## Films with (010) faces that contain lead, work function and surface energy from calculation

We report calculated work function and surface energy for 8 films with (010) faces that contain lead. Calculations used PBE in VASP 6.6.1.

| crystal | crystal structure | film | work function (eV) | surface energy (J/m²) |
|---|---|---|---|---|
| BaPb(010) | Cmcm | 19.4 Å | 2.06 | 0.2 |
| Sn2Pb3S5(010) | C2/m | 6.3 Å | 3.86 | 0.5 |
| CaZrGa2Pb2(010) | Amm2 | 8.7 Å | 3.74 | 0.6 |
| SrPb(010) | Cmcm | 12.4 Å | 2.34 | 0.3 |
| Pb3TeSe2(010) | C2/m | 6.7 Å | 4.45 | 0.4 |
| Pb6Se5S(010) | C2/m | 6.6 Å | 4.39 | 0.5 |
| BaAu2PbO4(010) | C2/m | 5.7 Å | 4.60 | 0.3 |
| Pb6SeS5(010) | C2/m | 6.4 Å | 4.27 | 0.6 |

Within this table, surface energy does not follow work function in any evident way. Mean work function: 4.37 eV for the 3 crystals that contain selenium, 3.32 eV for the rest. Among the listed crystals, work function is largest for BaAu2PbO4(010) (4.60 eV) and smallest for BaPb(010) (2.06 eV).